**Densities of states near the Fermi level of crystals that contain aluminium**

For 7 crystals that contain aluminium, the table gives the densities of states near the Fermi level as calculated in SIESTA at the RPBE level. Before the calculations, each structure was relaxed using PBEsol. No calculation is needed for the mean atomic mass, since the formula determines it.

```
crystal            mean atomic mass (u)  DOS within 0.2 eV of the Fermi level (states/eV per atom)
Nb3Al (Pm-3n)                     76.43                                                        1.5
Al4Au (Ccce)                      60.98                                                        0.3
Ti2TaAl3 (Pmmm)                   59.60                                                        0.6
Al2Sn (P6_222)                    57.56                                                        0.5
ZnAlGa (R-3m)                     54.03                                                        0.3
AlGa (R-3m)                       48.35                                                        0.4
Li2AlGa2As (P3m1)                 42.54                                                        0.2
```

The mean atomic mass and the density of states near the Fermi level tend to rise together: a higher mean atomic mass usually comes with a higher density of states near the Fermi level. Al4Au and Al2Sn run counter to this tendency. The mean atomic mass of Al4Au (60.98 u) exceeds that of Al2Sn (57.56 u), whereas the density of states near the Fermi level of Al4Au (0.3 states/eV per atom) is lower than that of Al2Sn (0.5 states/eV per atom). For the 3 entries that contain gallium, the mean density of states near the Fermi level comes to 0.3 states/eV per atom. The other entries average 0.7 states/eV per atom. The density of states near the Fermi level is highest for Nb3Al, at 1.5 states/eV per atom, and lowest for Li2AlGa2As, at 0.2 states/eV per atom.